### Point defects in crystals that contain niobium: maximum atomic spin moment and maximum gap near the Fermi level

This table holds calculated maximum atomic spin moment and maximum gap near the Fermi level for 8 point defects in crystals that contain niobium. The calculations used PBEsol and were run in the unnamed plane-wave code.

```
crystal   crystal structure                                      defect  max. spin moment of an atom (μB)  max. gap near the Fermi level (eV)
NbVO5                    Cc           Cu interstitial, cell of 29 atoms                             0.417                                 0.6
Lu2NbVO8                I-4                  Eu-doped, cell of 24 atoms                             5.936                                 2.2
KNbO3                  Amm2                   N-doped, cell of 40 atoms                             0.545                                 1.3
KLi4NbO5                P-1         Li-on-Nb antisite, cell of 44 atoms                             0.684                                 3.2
NbAlO4                 C2/m                  Cd-doped, cell of 36 atoms                             0.281                                 3.0
Y2TaNbO8                 C2  middle pair of N dopants, cell of 24 atoms                             1.132                                 2.1
NbInO4                 P2/c                  Zn-doped, cell of 24 atoms                             0.115                                 3.2
NbCu3S4               P-43m                Nb vacancy, cell of 31 atoms                             0.095                                 1.1
```

The maximum gap near the Fermi level does not follow the maximum atomic spin moment in any clear way in these data.